Below are 9 crystals that contain scandium with their band gap and formation energy, all computed at the PBE level using GPAW 26.7.0.

| crystal | band gap (eV) | formation energy (eV/atom) |
|---|---|---|
| Lu2ScIn9 (P-3m1) | 0.0 | -0.33 |
| ScRh5 (P6/mmm) | 0.0 | -0.18 |
| ScTaO4 (P-4m2) | 2.6 | -3.03 |
| LaSc3Si4Ge4 (C222) | 0.0 | -0.40 |
| ScGe2Sb3Te4Se4 (C222) | 0.0 | -0.27 |
| Y3Sc2InN6 (Cm) | 0.7 | -1.39 |
| NaSc2NbO6 (P4mm) | 1.9 | -2.80 |
| ScZn3Ag4 (Im-3m) | 0.0 | -0.04 |
| ScAlAs2 (R-3m) | 0.0 | -0.71 |

Across the table, band gap and formation energy mostly move in opposite directions, a larger band gap usually meaning a lower formation energy. Of all entries, ScZn3Ag4 has the highest formation energy, at -0.04 eV/atom, and ScTaO4 the lowest, at -3.03 eV/atom.